## Mean nearest-neighbour distance and density of states near the Fermi level for films that contain titanium

The following table contains calculated mean nearest-neighbour distance and density of states near the Fermi level for 13 films that contain titanium. All calculations used PBE and were run in VASP.

| crystal | crystal structure | film | mean nearest-neighbour distance (Å) | DOS within 0.2 eV of the Fermi level (states/eV per atom) |
|---|---|---|---|---|
| TiVO4(010) | Cmmm | 9.9 Å | 1.89 | 0.350 |
| TiWN(11-20) | P3m1 | 6.0 Å | 2.02 | 0.684 |
| HfTiN2(110) | P4/mmm | 6.6 Å | 2.14 | 0.430 |
| HfTiC(100) | Cmmm | 14.1 Å | 2.16 | 0.712 |
| Ti2SiN(110) | – | 7 Å, N at the surface | 2.17 | 0.908 |
| Zr3TiN2(010) | Amm2 | 11.5 Å | 2.18 | 0.845 |
| ZrTiSi2Ge2(100) | C2 | 4.4 Å | 2.51 | 0.572 |
| TiGe2(100) | Fddd | 6.3 Å | 2.57 | 0.912 |
| TiNbRu2(110) | P4/mmm | 4.4 Å | 2.57 | 0.908 |
| TiCu(11-20) | WC type | 6.8 Å | 2.60 | 1.298 |
| TiW(010) | Cmmm | 11.4 Å | 2.70 | 1.454 |
| TiAg(0001) | – | 9 Å, Ag at the surface | 2.82 | 1.095 |
| Ti3Sn(0001) | P6_3/mmc | 7.1 Å | 2.87 | 2.036 |

There is a broad tendency for the mean nearest-neighbour distance to increase with the density of states near the Fermi level: entries with a higher density of states near the Fermi level mostly show a larger mean nearest-neighbour distance. HfTiC(100) and ZrTiSi2Ge2(100) depart from this trend: HfTiC(100) has the higher density of states near the Fermi level (0.712 states/eV per atom against 0.572 states/eV per atom), yet its mean nearest-neighbour distance is smaller (2.16 Å against 2.51 Å). Ti3Sn(0001) shows the largest mean nearest-neighbour distance of all entries, 2.87 Å. At the other end of the range lies TiVO4(010), with 1.89 Å.